Below are Young's modulus, density of states near the Fermi level, elastic constant C12 and maximum zone-centre phonon frequency without LO shift for 18 crystals that contain lithium. The values were computed with PBEsol, using Quantum ESPRESSO.

\begin{tabular}{lrrrr}
\hline
crystal & Young's modulus (GPa) & DOS within 0.2 eV of the Fermi level (states/eV per atom) & C12 (GPa) & max. phonon at Γ, no LO shift (cm⁻¹) \\
\hline
Li2AuSn (F-43m) & 75.0 & 0.2 & 58.79 & 346 \\
LiZn2 (P6/mmm) & 84.2 & 0.3 & 42.95 & 311 \\
Li2AgPb (F-43m) & 52.0 & 0.3 & 43.64 & 317 \\
Li2AgGe (F-43m) & 84.0 & 0.3 & 52.14 & 378 \\
Li2GaAu (F-43m) & 83.6 & 0.3 & 62.40 & 403 \\
Li2MgIn (Heusler) & 57.1 & 0.3 & 27.26 & 337 \\
Li2InAu (F-43m) & 60.7 & 0.3 & 58.14 & 359 \\
LiZn (Fd-3m) & 77.0 & 0.3 & 41.01 & 420 \\
Li3Pb (Fm-3m) & 44.7 & 0.3 & 22.72 & 343 \\
Li3Ge (Fm-3m) & 61.3 & 0.3 & 27.91 & 400 \\
LiTl (CsCl type) & 47.8 & 0.3 & 25.98 & 261 \\
LiGa3 (Cu3Au type) & 62.6 & 0.3 & 36.85 & 320 \\
LiMgCdPd (F-43m) & 73.8 & 0.4 & 70.98 & 356 \\
Li2InPd (F-43m) & 61.0 & 0.4 & 62.99 & 383 \\
LiAl2Ir (Heusler) & 175.2 & 0.4 & 124.31 & 446 \\
Li2InNi (F-43m) & 77.2 & 0.5 & 55.11 & 417 \\
LiNi2Ge (Heusler) & 127.7 & 0.6 & 144.44 & 476 \\
LiO (P6\_3/mmc) & 129.6 & 1.2 & 58.48 & 827 \\
\hline
\end{tabular}

As a tendency, Young's modulus is higher in crystals whose maximum zone-centre phonon frequency without LO shift is higher. Li2InPd and LiZn2 depart from this. The maximum zone-centre phonon frequency without LO shift of Li2InPd is higher (383 cm⁻¹ against 311 cm⁻¹), but its Young's modulus is lower (61.0 GPa against 84.2 GPa).